### Table of formation energy and minimum direct gap for crystals of space group P3m1

Calculations with PBE in Quantum ESPRESSO were carried out for 12 crystals of space group P3m1, and the resulting formation energy and minimum direct gap are collected in the table. No calculation is needed for the mean atomic mass, which is fixed by the formula of each crystal.

```
crystal   formation energy (eV/atom)  mean atomic mass (u)  minimum direct gap (eV)
AlGaSbAs                       −0.26                 73.35                      0.2
Zn3TeSeS                       −0.61                 72.46                      0.3
Ga6As5P                        −0.35                 68.66                      0.3
CaGaGeH                        −0.43                 45.86                      0.8
Si5PbC6                         0.17                 34.97                      1.0
Mg2CdO3                        −2.02                 34.84                      1.0
Al6As5P                        −0.51                 47.29                      1.7
Li3LaSeC                       −0.59                 41.79                      1.7
CdPbS2                         −0.49                 95.93                      1.9
LiAlO2                         −2.46                 16.48                      2.0
La5ScO9                        −3.34                 58.90                      3.3
La2LuYO6                       −3.42                 63.77                      3.6
```

Where a crystal has a larger minimum direct gap than another, its formation energy is in most cases lower. Exceptions exist, such as CdPbS2 compared with Mg2CdO3. The minimum direct gap of CdPbS2 (1.9 eV) is larger than that of Mg2CdO3 (1.0 eV), but its formation energy (−0.49 eV/atom) is higher than −2.02 eV/atom. The smallest minimum direct gap is obtained for AlGaSbAs (0.2 eV) and the largest minimum direct gap for La2LuYO6 (3.6 eV). A mean minimum direct gap of 2.9 eV is obtained for the 3 crystals that contain lanthanum, compared with 1.0 eV for the others.

Not all of these crystals are necessarily accessible in practice. Such calculations cannot show this, and some of the structures are hypothetical.